Table of volume per atom and bulk modulus for crystals that contain tantalum

For 12 crystals that contain tantalum, the volume per atom and bulk modulus were calculated with MACE-MPA-0, using MACE. The results are given in the table below.

| crystal | structure | volume per atom (Å³) | bulk modulus (GPa) |
|---|---|---|---|
| TaInSeS | Pmc2_1 | 23.084 | 47.5 |
| YTaGe2 | Pmc2_1 | 19.251 | 130.5 |
| TiTaW2 | P4mm | 16.758 | 187.0 |
| TiTaAl4 | Imma | 15.890 | 141.4 |
| TaVRuW | F-43m | 15.371 | 290.6 |
| HfTaSi4 | P2/c | 15.251 | 184.4 |
| TaAl6W | C2/m | 14.770 | 161.7 |
| Ta3Si5Ge | C2 | 14.708 | 236.9 |
| TaCo3 | Cu3Au type | 12.194 | 240.8 |
| Ta3Al3C5 | Cm | 11.473 | 199.3 |
| Hf3Ta5N8 | Amm2 | 10.986 | 326.5 |
| TaMoN2 | Imm2 | 10.538 | 393.0 |

Crystals with a higher bulk modulus tend to have a smaller volume per atom. The tendency does not hold for every pair. For TaVRuW, the bulk modulus is higher than for Ta3Al3C5 (290.6 GPa and 199.3 GPa), but the volume per atom is larger (15.371 Å³ and 11.473 Å³).